For 7 crystals that contain silicon, the table gives the shear modulus, longitudinal speed of sound and Debye temperature as calculated in UPET at the PET-OMat-S level.

```
crystal              shear modulus (GPa)  longitudinal speed of sound (km/s)  elastic Debye temperature (K)
TiNi6Si3Ge3 (P-6m2)                73.65                                6.01                            460
Co2SiGe3 (Pn-3m)                   46.00                                5.22                            353
Co7NiSi8 (R3)                     111.20                                7.45                            613
HfNiRu2Si4 (Pm)                    60.48                                5.53                            379
NaLaNi4Si2 (P-6m2)                 31.31                                4.54                            309
ZrHfTi2Si4 (Pm)                    89.23                                6.61                            503
Ti5Nb2NiSi8 (Pm)                   51.90                                6.44                            440
```

Crystals with a higher Debye temperature mostly have a higher shear modulus as well. Ti5Nb2NiSi8 and HfNiRu2Si4 run counter to this tendency. The Debye temperature of Ti5Nb2NiSi8 (440 K) exceeds that of HfNiRu2Si4 (379 K), whereas the shear modulus of Ti5Nb2NiSi8 (51.90 GPa) is lower than that of HfNiRu2Si4 (60.48 GPa).